### Calculated densities of states near the Fermi level: crystals that contain silicon

Calculations with PBEsol in PySCF 2.15.1 gave densities of states near the Fermi level for 9 crystals that contain silicon. The table collects the results. Relaxation of the structures was done separately, with PBE. The column of mean atomic mass needs no calculation. The formula fixes it.

```
crystal	structure	mean atomic mass (u)	DOS within 0.2 eV of the Fermi level (states/eV per atom)
SiC	Pmma	20	0.188
Si3C	P-4m2	24	0.120
Si2Sn3C3	P3m1	56	0.285
SrSi	Cmcm	58	0.363
Si5Ge3Sn2	R3m	60	0.059
W2MoSi6	C2/m	70	0.091
SiGe3Sn2	P3m1	81	0.071
LuTiSi	P4/nmm	84	0.888
PdPtSiGe	Pmn2_1	101	0.244
```

Sorting the table by the density of states near the Fermi level does not bring the mean atomic masses into any clear order.